The table lists the ionisation energy, band gap and electron affinity of 14 films with (11-20) faces, calculated with PBE+D3 in GPAW. Structural relaxation was done separately, with PBEsol, prior to these calculations.

| crystal | crystal structure | film | ionisation energy (eV) | band gap (eV) | electron affinity (eV) |
|---|---|---|---|---|---|
| BeSiP2(11-20) | R3m | 10.8 Å | 5.12 | 0.191 | 4.92 |
| ZnGeAsP(11-20) | R3m | 3.9 Å | 5.37 | 1.176 | 4.20 |
| Mg2AsCl(11-20) | R3m | 6.5 Å | 4.64 | 0.641 | 4.00 |
| GaBSb2(11-20) | P3m1 | 7.9 Å | 4.42 | 0.444 | 3.97 |
| GaInBP3(11-20) | P3m1 | 3.7 Å | 5.50 | 1.649 | 3.85 |
| Mg2ZnCdO4(11-20) | P3m1 | 5.0 Å | 5.64 | 1.819 | 3.82 |
| GaInP2(11-20) | P3m1 | 8.0 Å | 5.44 | 1.705 | 3.73 |
| Cd2AsCl(11-20) | P3m1 | 4.4 Å | 5.45 | 1.834 | 3.62 |
| AlGa2P3(11-20) | P3m1 | 3.9 Å | 5.63 | 2.030 | 3.60 |
| AlGa2SbP2(11-20) | P3m1 | 4.0 Å | 5.25 | 1.789 | 3.46 |
| Zn2TeSe(11-20) | P3m1 | 6.2 Å | 5.61 | 2.180 | 3.43 |
| HgZnTe2(11-20) | P3m1 | 4.4 Å | 5.40 | 2.129 | 3.27 |
| SrAl2Si2(11-20) | P-3m1 | 8.4 Å | 3.65 | 0.441 | 3.21 |
| SiC(11-20) | wurtzite | 7.7 Å, H-capped | 5.17 | 3.049 | 2.12 |

Most crystals with a larger electron affinity show a smaller band gap. The tendency does not hold for Mg2ZnCdO4(11-20) and SrAl2Si2(11-20). Although Mg2ZnCdO4(11-20) has the larger electron affinity, 3.82 eV against 3.21 eV, its band gap of 1.819 eV is larger than the 0.441 eV of SrAl2Si2(11-20). The electron affinity of HgZnTe2(11-20), 3.27 eV, is close to that of SrAl2Si2(11-20), 3.21 eV. Their band gaps differ clearly: 2.129 eV against 0.441 eV.